Calculations with LDA in VASP 6.6.1 provide the band gaps of the 14 crystals that contain lithium shown in the table below. Prior to these calculations, all structures were relaxed with PBE. The column of mean atomic mass is obtained from the formula of each crystal rather than from the calculations. As a rule, LDA gives band gaps that are smaller than measured.

```
crystal     structure  mean atomic mass (u)  band gap (eV)
LiF         rock salt                    13          8.581
NaLi3F4         Pm-3m                    15          7.341
Li16Nb2N8O        R-3                    16          3.372
Li2MgSi2O6        R-3                    17          3.385
Na3LiF4         Pm-3m                    19          6.107
Na5LiS6          Amm2                    26          0.569
LiNbO3            R3c                    30          3.406
Li2BSb        Heusler                    37          0.000
LiNb2BiO6      P4/mmm                    50          0.000
K2LiOs2O6         R-3                    51          0.000
LiBiO3           C2/c                    53          0.879
Li3Bi2PS6       P-3m1                    55          0.440
LiCrRu2       Heusler                    65          0.000
LiAg2Ge       Heusler                    74          0.000
```

- The mean atomic mass and the band gap move in opposite directions in most cases, though not in every pair of crystals.
- One departure concerns LiBiO3 and Li2BSb. With a mean atomic mass of 53 u, LiBiO3 exceeds Li2BSb (37 u), while its band gap, at 0.879 eV, is larger than that of Li2BSb, at 0.000 eV.
- The 3 crystals that contain fluorine have a mean band gap of 7.343 eV, compared with 1.096 eV for the remainder.